# Computed distance to the site's neighbours, change in volume per atom and maximum gap near the Fermi level for point defects in crystals that contain sulfur

Using the unnamed code, r2SCAN+D3(BJ) calculations were carried out for 10 point defects in crystals that contain sulfur. The table holds their calculated distance to the site's neighbours, change in volume per atom and maximum gap near the Fermi level.

```
crystal    crystal structure                                                               defect  mean distance to neighbours (Å)  change in volume (%)  max. gap near the Fermi level (eV)
PtSnSeS3                P3m1  I-doped, −0.8% biaxial strain in the (0001) plane, cell of 24 atoms                             3.01                  2.45                                0.97
HfS3                  P2_1/m                                           Si-doped, cell of 32 atoms                             2.78                  0.54                                0.39
Zr3Se4S2               P-3m1                                           As-doped, cell of 36 atoms                             2.66                 -0.51                                0.33
WMoTe2S2                  Cm                                           Al-doped, cell of 36 atoms                             2.65                  0.41                                0.35
Hf2SeS3                 P3m1                                           In-doped, cell of 24 atoms                             2.61                 -0.78                                0.92
SnS2               CdI2 type                                           Sc-doped, cell of 27 atoms                             2.59                 -2.52                                1.41
GeS2                P4_2/nmc                                           Pb-doped, cell of 54 atoms                             2.49                  1.39                                1.11
WMo3Se3S5                 Pm                                           Re-doped, cell of 24 atoms                             2.41                 -0.08                                0.75
BaLaAlS4              P2_1/m                                           Si-doped, cell of 28 atoms                             2.12                 -1.11                                2.12
ZnS                      R3m                                                                 5% C                             2.02                 -2.17                                2.54
```

The largest distance to the site's neighbours in the table belonged to I-doped PtSnSeS3 (3.01 Å), the smallest to ZnS with 5% C (2.02 Å). Crystals with a larger maximum gap near the Fermi level mostly had a smaller distance to the site's neighbours. I-doped PtSnSeS3 and Al-doped WMoTe2S2 went against this tendency. I-doped PtSnSeS3 had the larger maximum gap near the Fermi level (0.97 eV against 0.35 eV), yet its distance to the site's neighbours (3.01 Å) was larger than that of Al-doped WMoTe2S2 (2.65 Å). Sc-doped SnS2 and Re-doped WMo3Se3S5 formed a further exception. Sc-doped SnS2 had the larger maximum gap near the Fermi level (1.41 eV against 0.75 eV), yet its distance to the site's neighbours was larger (2.59 Å against 2.41 Å).